### Calculated volume per atom and net spin moment per atom for crystals that contain manganese

Here are the volume per atom and net spin moment per atom for 6 crystals that contain manganese. All values were calculated with PBE, using VASP.

| crystal | structure | volume per atom (Å³) | net moment per atom (μB) |
|---|---|---|---|
| Mn4CrCo10Ge5 | R-3m | 11.77 | 1.2 |
| MnCuGe2O6 | R3 | 10.43 | 0.5 |
| Ta3Mn4C7 | Cmcm | 9.77 | 0.2 |
| TaMn4Mo | P6_3/mmc | 12.76 | 0.1 |
| Mn2Cu7P3 | P-3c1 | 12.67 | 0.0 |
| SrMn3Ni6P5 | P6_3/mmc | 13.13 | 0.0 |

As a rule, a larger volume per atom goes with a smaller net spin moment per atom in this table, with some exceptions. This does not hold for Mn4CrCo10Ge5 and Ta3Mn4C7. Although Mn4CrCo10Ge5 has a larger volume per atom, 11.77 Å³ against 9.77 Å³, its net spin moment per atom of 1.2 μB is larger than the 0.2 μB of Ta3Mn4C7. As a rule, PBE overestimates volumes slightly compared with measurements, and the densities come out slightly too low as a result.